Density and volume per atom of crystals that contain boron

Listed here are 13 crystals that contain boron with their density and volume per atom, as calculated with PBE in the unnamed code. Of the quantities listed, only the mean atomic mass is not a calculated value, because it is given by the formula.

| crystal | structure | density (g/cm³) | volume per atom (Å³) | mean atomic mass (u) |
|---|---|---|---|---|
| SrB2Te4 | I422 | 5.1 | 29.05 | 88.52 |
| BSb2As3 | P6/mmm | 3.6 | 36.97 | 79.85 |
| Zr2B | CdI2 type | 5.7 | 18.90 | 64.42 |
| Ga2BAs3 | I-4m2 | 5.2 | 20.07 | 62.50 |
| Al2BAs2 | P4mm | 4.1 | 17.51 | 42.92 |
| ZrB2 | cubic Laves | 6.0 | 10.47 | 37.61 |
| SrB2 | Cmmm | 3.7 | 16.53 | 36.41 |
| TlB8 | P6/mmm | 5.0 | 10.77 | 32.32 |
| B3As | P6/mmm | 4.4 | 10.18 | 26.84 |
| Mg3B | I4/mmm | 2.0 | 16.98 | 20.93 |
| Al2BN3 | P4/mmm | 2.5 | 11.60 | 17.80 |
| BN | P2_1/m | 2.7 | 7.57 | 12.41 |
| BN | CsCl type | 3.3 | 6.25 | 12.41 |

I see a general tendency for the density to be higher in crystals whose mean atomic mass is higher. The density of BSb2As3 is lower than that of ZrB2 (3.6 g/cm³ against 6.0 g/cm³), even though BSb2As3 has the higher mean atomic mass (79.85 u against 37.61 u).

Although the atoms of BSb2As3 are heavier than those of ZrB2, each occupies 36.97 Å³ against 10.47 Å³. That is why BSb2As3 is the less dense crystal. Among the crystals that contain nitrogen, 3 in all, the density averages 2.8 g/cm³. The remaining crystals average 4.5 g/cm³.